### Comparing crystals that contain ruthenium by Young's modulus, density and transverse speed of sound

Here we look at 10 crystals that contain ruthenium. For each one, the table gives the Young's modulus, density and transverse speed of sound as calculated with PBEsol using the unnamed plane-wave code.

| crystal | structure | Young's modulus (GPa) | density (g/cm³) | transverse speed of sound (km/s) |
|---|---|---|---|---|
| Ba2LiRuO6 | Fm-3m | 127.58 | 6.25 | 2.82 |
| Al5Co4Ru | P4/mmm | 309.29 | 6.71 | 4.31 |
| RuSbO3 | R3c | 172.69 | 7.97 | 2.86 |
| MnCoRuSi | F-43m | 286.37 | 8.61 | 3.56 |
| FeCoRuGe | R-3m | 164.51 | 9.81 | 2.47 |
| In2Ru | Fddd | 142.74 | 10.19 | 2.30 |
| Al4NiPtIrRu | Pmmm | 241.32 | 10.40 | 2.98 |
| NbGaRhRu | P4mm | 210.00 | 10.54 | 2.72 |
| Ti2TaRu3 | P4/mmm | 266.83 | 11.02 | 3.03 |
| RuW | WC type | 349.83 | 16.28 | 2.85 |

One trend stands out: when the transverse speed of sound is higher, the Young's modulus is in most cases higher too. Exceptions do occur, such as Ti2TaRu3 compared with RuW. With 3.03 km/s against 2.85 km/s, Ti2TaRu3 has the higher transverse speed of sound, but its Young's modulus (266.83 GPa) is lower than that of RuW (349.83 GPa). The highest Young's modulus belongs to RuW, at 349.83 GPa. At the other end sits Ba2LiRuO6, whose Young's modulus of 127.58 GPa is the lowest in the table.

Calculations of this kind do not tell us whether all of these crystals can be made, and some of them exist only on paper.